Runs in VASP with r2SCAN gave the volume per atom, effective electron mass and band gap of the 15 crystals of space group Pc listed in the table.

```
crystal       volume per atom (Å³)  electron mass (mₑ)  band gap (eV)
ScTaO4                        10.9               1.305            3.5
ZnCd2WN4                      14.3               0.755            1.8
ZrSnS4                        21.3               0.640            0.7
Sc3InO6                       11.7               0.611            4.4
SiGeO4                        15.4               0.588            5.1
Li2AlGaO4                     10.4               0.459            4.9
Na2ZnSiO4                     12.5               0.433            3.9
MgAs3P                        22.5               0.335            0.4
Li2AlGaSe4                    23.2               0.332            3.0
Ga4SnSe7                      27.1               0.282            2.1
Zn2SiGeSb4                    28.0               0.221            0.3
Zn2SiSnN4                     11.8               0.219            2.0
Cd2Pb2TeSe2S                  27.3               0.208            0.8
NaIn2AgSe4                    29.2               0.129            0.9
AlGaCu2Te4                    27.4               0.116            0.9
```

Crystals with a larger effective electron mass mostly had a smaller volume per atom. One case ran the other way: ZnCd2WN4, with the larger effective electron mass (0.755 mₑ against 0.459 mₑ for Li2AlGaO4), had a volume per atom of 14.3 Å³, larger than the 10.4 Å³ of Li2AlGaO4. For the 5 crystals that contain oxygen, the mean volume per atom came to 12.2 Å³. For the remaining crystals it came to 23.2 Å³. Not all of these crystals have necessarily been made. Some exist only on paper, and the calculations did not decide the question.